Data set: ionisation energy, electron affinity and band gap of films that contain aluminium

Each row of the table corresponds to one of 10 films that contain aluminium and gives its ionisation energy, electron affinity and band gap. The values were calculated with PBE using CP2K. The crystal structures used here had already been relaxed with PBEsol before these calculations were run.

```
crystal            crystal structure    film  ionisation energy (eV)  electron affinity (eV)  band gap (eV)
AlInCu2O4(010)                  C2/m   4.6 Å                   4.608                   4.253            0.4
BaAlSiH(11-20)                  P3m1   4.3 Å                   3.709                   3.150            0.6
Al3As2P(010)                      Cc  11.9 Å                   5.549                   4.524            1.0
Al2In3P5(100)                  I-4m2   8.1 Å                   5.356                   4.128            1.2
Al2GaInSb4(11-20)                R3m   4.4 Å                   4.984                   3.734            1.3
AlAgS2(11-20)                   P3m1  12.2 Å                   5.881                   4.353            1.5
GaAlN2(11-20)                    R3m   7.8 Å                   5.640                   3.677            2.0
GaAlP2(110)                    I-42d   3.9 Å                   5.859                   3.790            2.1
Al2O3(001)                      C2/m   5.5 Å                   6.804                   3.752            3.1
AlF3(10-10)                     R-3c   7.1 Å                   9.815                   3.779            6.0
```

Among the crystals listed, the highest ionisation energy belongs to AlF3(10-10) (9.815 eV) and the lowest ionisation energy to BaAlSiH(11-20) (3.709 eV). As a rule, though not without exceptions, the crystals whose band gap is larger are also those whose ionisation energy is higher. An example that runs the other way is Al2GaInSb4(11-20), whose band gap of 1.3 eV is larger than the 1.0 eV of Al3As2P(010), while its ionisation energy, 4.984 eV, is lower than the 5.549 eV found for Al3As2P(010).